The mean nearest-neighbour distance and surface energy of films with (001) faces

The table below lists the mean nearest-neighbour distance and surface energy of 19 films with (001) faces, all calculated with PBEsol in the unnamed plane-wave code.

```
crystal          crystal structure    film  mean nearest-neighbour distance (Å)  surface energy (J/m²)
Tl2HgSiTe4(001)              I-42m  10.5 Å                                2.787                   0.52
YP(001)                  rock salt   8.4 Å                                2.761                   0.86
Zr2Cu(001)                  I4/mmm   5.5 Å                                2.741                   2.22
ThGe2(001)                    Cmcm   6.0 Å                                2.713                   1.26
InP(001)                 rock salt   8.2 Å                                2.691                   0.54
SrSi2(001)                  P4_332   4.9 Å                                2.602                   0.92
PdSe2(001)                    Pa-3  12.7 Å                                2.459                   0.35
RuP3(001)                      P-1  18.1 Å                                2.219                   1.95
Ba2MoO4(001)                I4/mmm  20.2 Å                                2.213                   0.49
YSc2N3(001)                   Immm   9.8 Å                                2.150                   2.98
MgO(001)                 rock salt  12.6 Å                                2.100                   1.02
NaMgF3(001)                   Pnma  10.7 Å                                2.024                   0.67
CrB(001)                      Cmcm   4.3 Å                                1.919                   4.29
Rh2WO6(001)               P4_2/mnm   4.5 Å                                1.916                   2.06
CoB(001)                      Pnma   5.8 Å                                1.882                   3.55
TaGaO4(001)                   P2/c   5.0 Å                                1.859                   1.31
NbGaO4(001)                   P2/c   4.9 Å                                1.855                   1.15
Zn2CuAs2O8(001)                P-1   6.3 Å                                1.752                   0.26
GeN2(001)                     Pa-3   7.0 Å                                1.610                   1.84
```

For mean nearest-neighbour distance, Tl2HgSiTe4(001) sits at the upper end of the table with 2.787 Å and GeN2(001) at the lower end with 1.610 Å. As far as this table goes, the mean nearest-neighbour distance and the surface energy seem to be unrelated.